The table below holds 10 crystals of space group Pmmm that contain sulfur. Its columns give the density, formation energy and volume per atom. The values come from calculations with PBEsol in VASP. The column for mean atomic mass comes from the chemical formula alone.

| crystal | mean atomic mass (u) | density (g/cm³) | formation energy (eV/atom) | volume per atom (Å³) |
|---|---|---|---|---|
| AgSbS2 | 73.4 | 5.139 | −0.04 | 23.728 |
| Ge8Te7S | 94.1 | 6.272 | −0.09 | 24.926 |
| PtGe3S4 | 67.7 | 6.380 | −0.20 | 17.607 |
| Si2GeSnS8 | 42.0 | 3.625 | −0.24 | 19.240 |
| Cd8Te7S | 114.0 | 7.214 | −0.27 | 26.248 |
| Sn4TeSe2S | 99.1 | 6.153 | −0.39 | 26.732 |
| Cd4TeSe2S | 95.9 | 6.957 | −0.41 | 22.893 |
| HfSn3S8 | 65.9 | 4.909 | −0.42 | 22.301 |
| Cd4Se3S | 89.8 | 6.867 | −0.48 | 21.720 |
| Ba2AuSbS4 | 90.2 | 5.390 | −0.95 | 27.787 |

A higher mean atomic mass usually means a higher density in this table. The link is a tendency, not an exact one. An exception appears with Sn4TeSe2S and Cd4Se3S. Of the two, Sn4TeSe2S has the higher mean atomic mass: 99.1 u versus 89.8 u. Its density, however, is lower: 6.153 g/cm³ versus 6.867 g/cm³.

Sn4TeSe2S is less dense than Cd4Se3S, even with heavier atoms. The explanation lies in how much room they take. In Sn4TeSe2S, each atom occupies 26.732 Å³. In Cd4Se3S, each occupies 21.720 Å³. With density set by mass over volume per atom, this is the full reason. Consider the 3 crystals that contain cadmium. Their density averages 7.013 g/cm³. For all other crystals, the average is 5.410 g/cm³.